# Calculated formation energy and lattice parameter a of crystals of space group P-3m1 that contain hydrogen

The table summarizes PET-OMAD-S results from UPET for the formation energy and lattice parameter a of 6 crystals of space group P-3m1 that contain hydrogen. Note on the columns: the mean atomic mass is derived from the formula, not from the calculations.

| crystal | mean atomic mass (u) | formation energy (eV/atom) | a (Å) |
|---|---|---|---|
| Ca2HN | 23.8 | −0.820 | 3.46 |
| Y2H2C | 38.4 | −0.603 | 3.63 |
| SrGa2H2 | 45.8 | −0.468 | 4.36 |
| SrAl2H2 | 28.7 | −0.326 | 4.51 |
| SrIn2H2 | 63.9 | −0.311 | 4.77 |
| BaCaRe2H18 | 25.8 | −0.309 | 4.94 |

The largest lattice parameter a in the table belongs to BaCaRe2H18 (4.94 Å), and the smallest to Ca2HN (3.46 Å). If we arrange the table by lattice parameter a, the formation energy values fall into exactly the same sequence. When a single element is replaced by the next heavier member of its group, the lattice parameter a does not change in one direction (SrAl2H2 4.51 Å, SrGa2H2 4.36 Å, SrIn2H2 4.77 Å). The mean lattice parameter a is 4.55 Å among the 3 crystals that contain strontium and 4.01 Å among the rest.